Table of band gap, density and volume per atom for crystals that contain oxygen

The following table contains the band gap, density and volume per atom of 8 crystals that contain oxygen. These values were obtained by calculation with PBE, run in the unnamed plane-wave code.

| crystal | structure | band gap (eV) | density (g/cm³) | volume per atom (Å³) |
|---|---|---|---|---|
| PbO3 | I4/mmm | 0.0 | 9.0 | 11.8 |
| Hf6Al2O15 | Cmm2 | 3.2 | 8.5 | 11.7 |
| HfSi2O6 | P-3m1 | 1.9 | 6.7 | 9.1 |
| CdTeO4 | P6/mmm | 0.0 | 5.2 | 16.1 |
| Mg2SnO3 | R-3m | 0.6 | 5.0 | 11.8 |
| Zn2O5 | P-3m1 | 0.4 | 4.6 | 10.9 |
| Ca2Ag2O | Fd-3m | 0.0 | 4.0 | 25.8 |
| Si2O | Fmmm | 0.0 | 2.5 | 15.8 |

With almost the same volume per atom (11.7 Å³ against 11.8 Å³), Hf6Al2O15 and Mg2SnO3 still differed markedly in band gap (3.2 eV against 0.6 eV). On the whole, where the volume per atom was larger, the band gap was smaller. This tendency did not hold for Hf6Al2O15 and HfSi2O6. Although Hf6Al2O15 had the larger volume per atom (11.7 Å³ against 9.1 Å³), its band gap of 3.2 eV was larger than the 1.9 eV of HfSi2O6. It is known that PBE tends to overestimate volumes slightly, and the densities are correspondingly slightly underestimated.